### Crystals of two elements, calculated volume per atom, density and minimum direct gap

The table lists the volume per atom, density and minimum direct gap of 9 crystals of two elements, as calculated with LDA+U in SIESTA. Unlike the other columns, the mean atomic mass follows directly from the formula.

| crystal | structure | volume per atom (Å³) | mean atomic mass (u) | density (g/cm³) | minimum direct gap (eV) |
|---|---|---|---|---|---|
| SnO2 | rutile | 12.2 | 50 | 6.8 | 0.595 |
| TiO2 | rutile | 10.3 | 27 | 4.3 | 2.108 |
| MnF2 | rutile | 12.5 | 31 | 4.1 | 3.312 |
| MgO | rock salt | 9.2 | 20 | 3.7 | 4.820 |
| FeF2 | rutile | 11.6 | 31 | 4.5 | 2.302 |
| MgF2 | rutile | 10.6 | 21 | 3.2 | 6.837 |
| ZnF2 | rutile | 11.1 | 34 | 5.1 | 3.901 |
| TiO2 | P4_2/mnm | 10.3 | 27 | 4.3 | 2.109 |
| TiO2 | C2/m | 11.9 | 27 | 3.7 | 3.300 |

For MgF2, a minimum direct gap of 6.837 eV is calculated, which is the largest in the table. The smallest minimum direct gap is that of SnO2, 0.595 eV. Minimum direct gap and density tend to run in opposite directions: where the minimum direct gap is larger, the density is mostly lower. An exception is found for ZnF2 and TiO2 (rutile): the minimum direct gap of ZnF2 is larger (3.901 eV against 2.108 eV), yet its density is higher (5.1 g/cm³ against 4.3 g/cm³).